Using GPAW, the formation energy, density and mean nearest-neighbour distance of 9 crystals of space group C2/m that contain silicon were calculated with PBEsol. The results are set out in the table below.

| crystal | formation energy (eV/atom) | density (g/cm³) | mean nearest-neighbour distance (Å) |
|---|---|---|---|
| SiSn3O8 | -1.939 | 6.468 | 1.9046 |
| Co2NiPtSi8 | -0.536 | 6.123 | 2.3104 |
| W3MoSi8 | -0.480 | 9.014 | 2.5955 |
| NbWSi2Ge2 | -0.361 | 9.033 | 2.6621 |
| Pt2W3Si4 | -0.128 | 13.607 | 2.5859 |
| Si5Ge | 0.009 | 2.873 | 2.3571 |
| SiGeSn | 0.069 | 4.804 | 2.4700 |
| Hg3Os4Si3 | 0.148 | 14.098 | 2.5270 |
| Si2GeC3 | 0.506 | 4.032 | 1.7531 |

As a rule, though not always, the crystals whose mean nearest-neighbour distance is larger are also those whose density is higher. Compare W3MoSi8 with Hg3Os4Si3. The mean nearest-neighbour distance of W3MoSi8 is 2.5955 Å, that of Hg3Os4Si3 2.5270 Å, and yet the density of W3MoSi8 (9.014 g/cm³) is lower than that of Hg3Os4Si3 (14.098 g/cm³). No crystal in the table exceeds NbWSi2Ge2 in mean nearest-neighbour distance, which reaches 2.6621 Å there, and none falls below Si2GeC3, at 1.7531 Å.